## Computed density of states near the Fermi level, maximum shift of a host atom and defect formation energy for point defects in crystals that contain nickel

For 8 point defects in crystals that contain nickel, the density of states near the Fermi level, maximum shift of a host atom and defect formation energy given here were obtained from PBEsol calculations carried out with VASP 6.6.1.

```
crystal	crystal structure	defect	DOS within 0.4 eV of the Fermi level (states/eV per atom)	max. shift of a host atom (Å)	defect formation energy (eV)
LuAlNiRe	F-43m	Ni-on-Lu antisite, cell of 32 atoms	0.82	0.3	-0.4
NiB	Cmcm	He interstitial, cell of 25 atoms	0.31	0.2	5.9
Al5Ni3	P4/mmm	H interstitial, cell of 33 atoms	0.33	0.3	0.7
Al6Ni2IrRu3	P4mm	Al-on-Ni antisite (site 2 of 2), cell of 24 atoms	0.36	0.1	1.3
HfNi4As2	P4_2/mnm	Hf-on-Ni antisite, cell of 28 atoms	0.63	0.2	0.4
CoNiSi4	Pmmn	Si-on-Co antisite, cell of 24 atoms	0.31	0.1	3.9
NbNiSi	half-Heusler	Ni-on-Nb antisite, cell of 24 atoms	0.62	0.1	0.0
NaLaNi4Si2	P-6m2	La interstitial, cell of 33 atoms	0.63	3.9	-2.0
```

The defect formation energy and the density of states near the Fermi level tend to move in opposite directions: where the defect formation energy is higher, the density of states near the Fermi level is mostly lower. This is not without exceptions. The Ni-on-Lu antisite in LuAlNiRe, whose defect formation energy of −0.4 eV is higher than that of the La interstitial in NaLaNi4Si2 (−2.0 eV), has a density of states near the Fermi level of 0.82 states/eV per atom, which is higher than the 0.63 states/eV per atom of the La interstitial in NaLaNi4Si2.

All defects considered here are neutral, with energies given for atoms exchanged with the pure elements.